I calculated the lattice parameter c and volume per atom of 7 crystals of space group Ccc2 with PBE in VASP 6.6.1, and the table below lists the results. The mean atomic mass is not a result of the calculations. It follows from the formula.

```
crystal	c (Å)	mean atomic mass (u)	volume per atom (Å³)
Zn2AuSn2	6.10	113	22.1
Co2Ir2P	5.45	107	12.9
Zn2AuGe2	6.54	95	18.7
Zn2Ga2Au	5.75	93	18.2
Co2Cu2Si	5.20	55	12.1
Na2Si2O5	5.03	20	14.2
Li2Si2O5	4.84	17	11.7
```

Zn2AuSn2 has the largest volume per atom in the table (22.1 Å³), and Li2Si2O5 has the smallest volume per atom (11.7 Å³). Crystals with a larger lattice parameter c mostly have a larger volume per atom as well, though not in every case.

I note Co2Ir2P as an exception. Against Na2Si2O5, it has the larger lattice parameter c (5.45 Å against 5.03 Å), while its volume per atom is smaller (12.9 Å³ against 14.2 Å³). The 3 crystals that contain zinc have a mean volume per atom of 19.7 Å³, the others one of 12.7 Å³.